Table of elastic constant C44 and shear modulus for crystals of the NiAs type

For each of 15 crystals of the NiAs type, the table gives elastic constant C44 and shear modulus. The values come from calculations with PET-OMat-S, carried out in UPET.

| crystal | C44 (GPa) | shear modulus (GPa) |
|---|---|---|
| WN | 158 | 129 |
| HfSe | 128 | 92 |
| HfN | 119 | 145 |
| CoRh | 83 | 102 |
| ScS | 73 | 48 |
| ScSe | 65 | 41 |
| AlRh | 61 | 66 |
| NbCu | 59 | 30 |
| ScTe | 57 | 32 |
| CoCu | 54 | 68 |
| AlCu | 37 | 37 |
| NiTe | 32 | 34 |
| AgPt | 29 | 53 |
| FeSe | 17 | 19 |
| NiS | 9 | 18 |

- Of all entries, HfN has the highest shear modulus, 145 GPa, and NiS the lowest shear modulus, 18 GPa.
- The table shows a tendency for the shear modulus to be higher in crystals whose elastic constant C44 is higher.
- The tendency does not hold in every case. Compare NbCu and AgPt: the former has the higher elastic constant C44 (59 GPa against 29 GPa), but its shear modulus is lower (30 GPa against 53 GPa).
- Going down the group, the shear modulus diminishes steadily: ScS 48 GPa, ScSe 41 GPa, ScTe 32 GPa.